Films that contain sulfur: calculated electron affinity, ionisation energy and band gap

We calculated electron affinity, ionisation energy and band gap for 7 films that contain sulfur. The method was PBEsol+D3(BJ), and the program was SIESTA. Structure relaxation was done separately, with PBE.

| crystal | crystal structure | film | electron affinity (eV) | ionisation energy (eV) | band gap (eV) |
|---|---|---|---|---|---|
| Mg2SeS(11-20) | R3m | 8.3 Å | 3.26 | 6.20 | 2.94 |
| Zn3Se2S(11-20) | P3m1 | 8.0 Å | 3.74 | 5.98 | 2.24 |
| MgZn3Se2S2(11-20) | P3m1 | 10.0 Å | 3.60 | 5.95 | 2.35 |
| Zn3HgS4(010) | Cm | 7.9 Å | 3.75 | 5.94 | 2.19 |
| In2SeS2(100) | C2 | 14.8 Å | 5.44 | 5.93 | 0.50 |
| BaAg2SnS4(001) | I222 | 8.3 Å | 3.95 | 5.32 | 1.38 |
| LaSO(110) | Cmce | 10.9 Å | 1.70 | 3.48 | 1.78 |

Sorting by the band gap roughly sorts the crystals by the ionisation energy as well, in the same direction. LaSO(110) and In2SeS2(100) go against the tendency. The band gap is larger for LaSO(110), at 1.78 eV against 0.50 eV. Its ionisation energy is still lower, at 3.48 eV against 5.93 eV.